Calculated values of the density and volume per atom are presented for 8 crystals of space group Pnma that contain carbon. The calculations were carried out with MACE at the MACE-MPA-0 level. The mean atomic mass is not a calculated quantity but follows directly from the chemical formula.

| crystal | mean atomic mass (u) | density (g/cm³) | volume per atom (Å³) |
|---|---|---|---|
| W3C | 140.88 | 17.794 | 13.1 |
| HfWC | 124.78 | 14.915 | 13.9 |
| HfMoC | 95.48 | 11.324 | 14.0 |
| HfCrC | 80.83 | 10.287 | 13.0 |
| HfVC | 80.48 | 9.706 | 13.8 |
| Nb3C2 | 60.55 | 8.023 | 12.5 |
| Nb2C | 65.94 | 7.820 | 14.0 |
| Fe3C | 44.89 | 7.818 | 9.5 |

On the whole, the data show a positive tendency, with a higher mean atomic mass mostly found alongside a higher density. One exception is Nb3C2 relative to Nb2C. The density is 8.023 g/cm³ for Nb3C2 and 7.820 g/cm³ for Nb2C, but the mean atomic mass of Nb3C2, 60.55 u, is lower than the 65.94 u of Nb2C. Dividing the mean atomic mass, in u, by the volume per atom, in Å³, and multiplying by 1.6605 gives the density in g/cm³. Of the crystals considered, W3C has the highest density, at 17.794 g/cm³, whereas Fe3C has the lowest, at 7.818 g/cm³.